## Volume per atom and density of crystals of three elements

12 crystals of three elements listed. Their volume per atom and density were calculated with MACE-MPA-0, run in MACE 0.3.16. Mean atomic mass is not a calculated result. It follows from the formula.

| crystal | structure | mean atomic mass (u) | volume per atom (Å³) | density (g/cm³) |
|---|---|---|---|---|
| LiAlO2 | I4_1/amd | 16 | 8.088 | 3.384 |
| NbAlB4 | Pmmm | 27 | 8.912 | 5.066 |
| B3BiO6 | C2 | 34 | 12.288 | 4.559 |
| Co4Cu7Si | P-43m | 59 | 14.158 | 6.926 |
| Si2SnC2 | Cm | 40 | 14.480 | 4.562 |
| InCoCu | P6_3/mmc | 79 | 14.560 | 9.021 |
| B3SbAs2 | P3m1 | 51 | 15.370 | 5.474 |
| Ga2PN | R3m | 46 | 16.205 | 4.724 |
| GeSn5O6 | Cm | 64 | 18.659 | 5.652 |
| Cd3SiO | Imma | 76 | 18.805 | 6.734 |
| NbTl3Se4 | I-43m | 128 | 30.970 | 6.849 |
| In5Au2Sb7 | R3m | 130 | 34.229 | 6.308 |

InCoCu has the highest density in the table, 9.021 g/cm³. LiAlO2 has the lowest, 3.384 g/cm³. Where the density is higher, the mean atomic mass is mostly higher as well.

Co4Cu7Si and In5Au2Sb7 go against this. Density: 6.926 g/cm³ for Co4Cu7Si, 6.308 g/cm³ for In5Au2Sb7. Mean atomic mass: 59 u for Co4Cu7Si, 130 u for In5Au2Sb7. So Co4Cu7Si has the higher density but the lower mean atomic mass. The atoms of In5Au2Sb7 are heavier than those of Co4Cu7Si, yet In5Au2Sb7 is less dense. They take up more room: 34.229 Å³ per atom against 14.158 Å³. Density is mean atomic mass over volume per atom, so this explains it. Similar density, different mean atomic mass: Cd3SiO (6.734 g/cm³, 76 u) and NbTl3Se4 (6.849 g/cm³, 128 u).